# Table of shear modulus and bulk modulus for crystals that contain zinc

Using MACE-MPA-0 as implemented in MACE, the shear modulus and bulk modulus were computed for 11 crystals that contain zinc. The table summarizes these values.

\begin{tabular}{lrr}
\hline
crystal & shear modulus (GPa) & bulk modulus (GPa) \\
\hline
MgZnSnO4 (Pmma) & 54.5 & 135.25 \\
MgZn4O5 (P6\_3mc) & 41.5 & 129.07 \\
Mg2ZnSnO4 (P4/mmm) & 38.4 & 137.80 \\
MgZn2Se3 (P-3m1) & 35.4 & 67.96 \\
Zn3CdO4 (I-42m) & 33.3 & 116.83 \\
Zn3CuO4 (Amm2) & 29.8 & 119.07 \\
Mg3Zn4CdS8 (Pm) & 23.0 & 60.63 \\
ZnCdCu2O4 (Cm) & 20.8 & 107.14 \\
Zn2Al7 (P-31m) & 20.4 & 75.85 \\
ZnPbAsP (P3m1) & 13.7 & 29.07 \\
ZnCd4Te5 (Imm2) & 13.2 & 35.53 \\
\hline
\end{tabular}

A higher bulk modulus usually goes together with a higher shear modulus in this table. The comparison of Zn3CuO4 with MgZn2Se3 runs against this pattern. Although Zn3CuO4 has a higher bulk modulus (119.07 GPa versus 67.96 GPa), its shear modulus of 29.8 GPa is lower than that of MgZn2Se3 (35.4 GPa).

Averaged over the 5 crystals that contain magnesium, the shear modulus is 38.6 GPa. For the remaining crystals the mean is 21.9 GPa. In this set, MgZnSnO4 stands at the top in shear modulus, with 54.5 GPa, and ZnCd4Te5 at the bottom, with 13.2 GPa.